# A table of maximum gap near the Fermi level and maximum atomic spin moment for point defects in crystals that contain oxygen

We calculated the maximum gap near the Fermi level and maximum atomic spin moment of 11 point defects in crystals that contain oxygen with PBEsol+D3(BJ), using VASP, and collected the results in the table. All structures had first been relaxed with a separate method, r2SCAN.

```
crystal   crystal structure                            defect  max. gap near the Fermi level (eV)  max. spin moment of an atom (μB)
Si3GeO8                  C2  F interstitial, cell of 25 atoms                                 3.9                              0.52
SiGe3O8                  C2        In-doped, cell of 24 atoms                                 3.4                              0.23
CO2                P4_12_12                          12.5% Sb                                 2.9                              0.24
K6Si2O7              P2_1/c  H interstitial, cell of 31 atoms                                 2.9                              0.10
Na3ClO                Pm-3m      Na vacancy, cell of 34 atoms                                 2.2                              0.28
MgO                wurtzite                           6.25% N                                 2.1                              0.50
MgO2                   Pa-3                           6.25% B                                 2.1                              0.11
SnSiO4               C222_1        Bi-doped, cell of 24 atoms                                 1.9                              0.24
ZnCdC2O6                R-3       C vacancy, cell of 39 atoms                                 1.7                              0.96
SiGeN2O                  Cm        Sb-doped, cell of 35 atoms                                 1.6                              0.22
MgZn2O3                Pmm2                          6.25% Ag                                 1.1                              0.28
```

Compare the maximum gap near the Fermi level and maximum atomic spin moment columns: no clear pattern links them. Averaged over the 3 crystals that contain germanium, the maximum gap near the Fermi level is 3.0 eV. The remaining crystals average 2.1 eV.